# Calculated bulk modulus, volume per atom, formation energy and density of crystals of space group P2/m

The table below lists the bulk modulus, volume per atom, formation energy and density of 8 crystals of space group P2/m, all calculated with PBEsol in GPAW.

| crystal | bulk modulus (GPa) | volume per atom (Å³) | formation energy (eV/atom) | density (g/cm³) |
|---|---|---|---|---|
| Si2GeSnO8 | 255.16 | 9.31 | −2.16 | 5.580 |
| Hf2GeSnO8 | 218.74 | 11.70 | −2.59 | 7.996 |
| YAl2InN4 | 206.34 | 10.82 | −0.94 | 6.019 |
| YScIn2N4 | 185.09 | 12.58 | −0.88 | 6.922 |
| AlNiCu2 | 166.00 | 11.72 | −0.25 | 7.536 |
| NiCuSe2S2 | 99.12 | 16.72 | −0.22 | 5.700 |
| SnPbPCl | 47.68 | 26.03 | −0.40 | 6.257 |
| Sn2Pb2P2BrCl | 46.88 | 26.69 | −0.39 | 6.447 |

A larger volume per atom mostly comes with a lower bulk modulus. The trend does not hold for Hf2GeSnO8 and YAl2InN4. With 11.70 Å³ against 10.82 Å³, Hf2GeSnO8 is the one whose volume per atom is larger, but its bulk modulus is higher (218.74 GPa against 206.34 GPa). No crystal in the table exceeds the volume per atom of Sn2Pb2P2BrCl, at 26.69 Å³, and none falls below that of Si2GeSnO8, at 9.31 Å³.